The distance to the site's neighbours and substitution energy of point defects in crystals that contain sulfur

The table below lists the distance to the site's neighbours and substitution energy of 17 point defects in crystals that contain sulfur, all calculated with PBE+D3(BJ) in VASP 6.6.1.

```
crystal,crystal structure,defect,mean distance to neighbours (Å),substitution energy (eV)
Ta2ZnS4,P-3m1,"Cd-doped, cell of 28 atoms",2.61,0.704
WS2,P6_3/mmc,"V-doped, cell of 24 atoms",2.35,-0.122
WMoS4,P-6m2,"Sb-doped, cell of 24 atoms",2.53,5.465
NbWSeS3,P3m1,"Mo-doped, cell of 24 atoms",2.47,0.364
Al4TeSe2S,P3m1,"Bi-doped, cell of 32 atoms",2.76,2.782
Al2SeS,P-6m2,"Sn-doped, cell of 32 atoms",2.58,1.707
Sn3SeS5,P3m1,"Bi-doped, cell of 36 atoms",3.04,1.832
ZrTiSe2S2,Pm,"Cl-doped, cell of 24 atoms",2.64,-0.462
Mo4Se7S,P3m1,"Cl-doped, cell of 36 atoms",2.48,0.687
SbSI,Pnma,"Te-doped, cell of 24 atoms",3.01,1.755
WMo3S8,Pmm2,"Sc-doped, cell of 24 atoms",2.48,0.705
NbMoSe2S2,P3m1,"As-doped, −0.8% biaxial strain in the (0001) plane, cell of 24 atoms",2.55,1.857
WMoSe3S,P3m1,"I-doped, cell of 24 atoms",2.78,1.756
Sb2Te2S,P3m1,"Cl-doped, cell of 45 atoms",2.95,-0.217
HfSn3Se6S2,P3m1,"As-doped, cell of 36 atoms",2.69,2.116
VW2MoS8,Pmm2,"Bi-doped, cell of 24 atoms",2.62,5.185
W4TeS7,P3m1,"Br-doped, cell of 36 atoms",2.66,2.024
```

Among these crystals, no consistent link between the substitution energy and the distance to the site's neighbours stands out. The 6 crystals that contain molybdenum have a mean substitution energy of 2.609 eV, while the rest average 1.135 eV.

These defects carry no charge, and their energies are calculated for atoms exchanged with the pure elements.